MACE calculations at the MACE-MPA-0 level supplied the surface energy and mean nearest-neighbour distance of the 8 films with (0001) faces collected here.

```json
[
  {"crystal": "La(0001)", "crystal structure": "hcp", "film": "11.9 Å", "surface energy (J/m²)": 0.6, "mean nearest-neighbour distance (Å)": 3.66},
  {"crystal": "Pd2Rh(0001)", "crystal structure": "CdI2 type", "film": "6.7 Å", "surface energy (J/m²)": 1.3, "mean nearest-neighbour distance (Å)": 2.77},
  {"crystal": "Ti(0001)", "crystal structure": "P6/mmm", "film": "10.4 Å", "surface energy (J/m²)": 2.4, "mean nearest-neighbour distance (Å)": 2.70},
  {"crystal": "Zn(0001)", "crystal structure": "hcp", "film": "4.9 Å", "surface energy (J/m²)": 0.4, "mean nearest-neighbour distance (Å)": 2.65},
  {"crystal": "CrRe2(0001)", "crystal structure": "P-3m1", "film": "6.6 Å", "surface energy (J/m²)": 2.2, "mean nearest-neighbour distance (Å)": 2.59},
  {"crystal": "Ga3Pt2(0001)", "crystal structure": "P-3m1", "film": "15.6 Å", "surface energy (J/m²)": 0.9, "mean nearest-neighbour distance (Å)": 2.58},
  {"crystal": "Co(0001)", "crystal structure": "hcp", "film": "14.1 Å", "surface energy (J/m²)": 2.3, "mean nearest-neighbour distance (Å)": 2.45},
  {"crystal": "Rh2O3(0001)", "crystal structure": "R-3c", "film": "9.3 Å", "surface energy (J/m²)": 0.8, "mean nearest-neighbour distance (Å)": 1.97}
]
```

Rh2O3(0001) has the smallest mean nearest-neighbour distance in the set, 1.97 Å, while that of La(0001) is the largest, at 3.66 Å. There is no obvious trend linking mean nearest-neighbour distance to surface energy among these crystals. With mean nearest-neighbour distances of 2.70 Å and 2.65 Å, Ti(0001) and Zn(0001) are almost level in mean nearest-neighbour distance, but not in surface energy, where they reach 2.4 J/m² and 0.4 J/m².